For 9 crystals of space group P-1 that contain fluorine, effective electron mass, mean nearest-neighbour distance, band gap and lattice parameter b were calculated with HSE06+D3, using VASP 6.6.1. The results are collected below.

```
crystal          electron mass (mₑ)  mean nearest-neighbour distance (Å)  band gap (eV)   b (Å)
PH2C8OF3                       3.36                               1.3037          2.189  6.1615
PH2C8SF3                       3.29                               1.3372          2.258  6.1753
PH2SeC8F3                      3.82                               1.3466          2.128  6.2141
PTeH2C8F3                      4.63                               1.3605          1.712  6.2779
SiH22C16Br6N2F2                2.02                               1.3002          3.641  8.1118
SnH22C16Br6N2F2                2.33                               1.3249          3.351  8.1765
H2C10SO2F4                     1.02                               1.3082          4.126  8.2507
H2SeC10O2F4                    1.04                               1.3152          4.010  8.5452
TeH2C10O2F4                    1.12                               1.3249          3.658  9.2294
```

The largest lattice parameter b belongs to TeH2C10O2F4 with 9.2294 Å, the smallest lattice parameter b to PH2C8OF3 with 6.1615 Å. Most crystals with a larger effective electron mass have a smaller lattice parameter b, with some exceptions. Compare PTeH2C8F3 and PH2C8OF3. With 4.63 mₑ, the effective electron mass of PTeH2C8F3 is larger than the 3.36 mₑ of PH2C8OF3, yet its lattice parameter b, 6.2779 Å, is larger than 6.1615 Å. Averaged over the 4 crystals that contain phosphorus, the lattice parameter b is 6.2072 Å. For the remaining crystals it is 8.4627 Å.